### Films that contain zirconium: mean nearest-neighbour distance and surface energy

The table lists the mean nearest-neighbour distance and surface energy of 11 films that contain zirconium. All values were calculated with PET-OMAD-S in UPET.

```
crystal        crystal structure    film  mean nearest-neighbour distance (Å)  surface energy (J/m²)
ZrSnS4(110)                 Imma   5.1 Å                               2.4356                   0.41
ZrTe(10-10)            NiAs type   9.6 Å                               2.8145                   0.75
ZrTiNbN3(010)               Imm2   4.4 Å                               2.1267                   1.26
ZrTiN2(110)               P4/mmm   8.8 Å                               2.1227                   1.28
ZrGeO4(010)                 Cmmm  10.0 Å                               1.9409                   1.30
ZrCuSiAs(100)             P4/nmm   3.6 Å                               2.4712                   1.52
ZrHfO4(100)                 P2_1  10.1 Å                               2.0471                   1.85
ZrPtSi(001)                 Pnma   7.6 Å                               2.5390                   2.37
ZrTiC2(010)                 Pmmn   4.8 Å                               1.8131                   2.77
ZrHfN2(010)                 C2/m   6.5 Å                               2.1313                   2.84
ZrHfC2(10-10)               R-3m   5.7 Å                               2.1334                   3.74
```

Within this set, the surface energy does not follow the mean nearest-neighbour distance in any evident way. In mean nearest-neighbour distance, ZrTiN2(110) and ZrHfC2(10-10) are almost the same, with 2.1227 Å and 2.1334 Å. In surface energy, they differ markedly, with 1.28 J/m² and 3.74 J/m².